Below are the band gaps of 7 crystals that contain magnesium. They come from evGW0@r2SCAN calculations in VASP. Before these calculations, all structures had been relaxed with r2SCAN. The mean atomic mass is not a calculated result. It follows from the formula.

```
crystal    structure  band gap (eV)  mean atomic mass (u)
MgSe        P4_2/mnm          4.506                  51.6
MgZn3S4         P3m1          4.038                  43.6
MgZn3Se4        P3m1          3.034                  67.0
MgZn3Te4        P3m1          2.707                  91.4
MgCd2Se3        P3m1          2.133                  81.0
MgWN2       P6_3/mmc          1.709                  59.0
MgSnPbTe3       P3m1          0.422                 122.2
```

Crystals with a larger band gap tend to have a lower mean atomic mass. An exception is MgZn3Te4. Its band gap of 2.707 eV is larger than the 1.709 eV of MgWN2. Its mean atomic mass of 91.4 u is higher than the 59.0 u of MgWN2.

For band gap, MgSe stands at the top with 4.506 eV. MgSnPbTe3 stands at the bottom with 0.422 eV. In the series MgZn3S4 4.038 eV, MgZn3Se4 3.034 eV, MgZn3Te4 2.707 eV, one element moves down its group. The band gap falls at each step.